Calculated values of lattice parameter a, density, maximum zone-centre phonon frequency without LO shift and Young's modulus are reported here for 6 crystals of space group Pmmm that contain tungsten. All calculations used SevenNet-l3i5 as implemented in SevenNet. Limitation: calculations like these say nothing about whether every crystal listed can be made. Several exist only on paper.

```
crystal    a (Å)  density (g/cm³)  max. phonon at Γ, no LO shift (cm⁻¹)  Young's modulus (GPa)
HfRu2W    3.1092             14.3                                188.47                   61.4
CoNiIrW   3.5807             15.8                                258.67                  261.6
TaW3Si8   3.2230              9.5                                463.70                  252.1
ZrTi2WO8  3.1616              5.8                                726.24                  206.4
Ir2RuWO8  3.2035              9.8                                731.81                  217.6
HfTi2WO8  3.1473              6.9                                737.13                  216.9
```

The maximum zone-centre phonon frequency without LO shift ranges from 188.47 cm⁻¹ for HfRu2W to 737.13 cm⁻¹ for HfTi2WO8. A higher density mostly goes with a lower maximum zone-centre phonon frequency without LO shift in this table.

CoNiIrW and HfRu2W do not follow this tendency. CoNiIrW has the higher density (15.8 g/cm³ against 14.3 g/cm³), but its maximum zone-centre phonon frequency without LO shift is higher (258.67 cm⁻¹ against 188.47 cm⁻¹). Of the crystals listed, 3 contain oxygen. Their mean maximum zone-centre phonon frequency without LO shift is 731.73 cm⁻¹, against 303.61 cm⁻¹ for the others.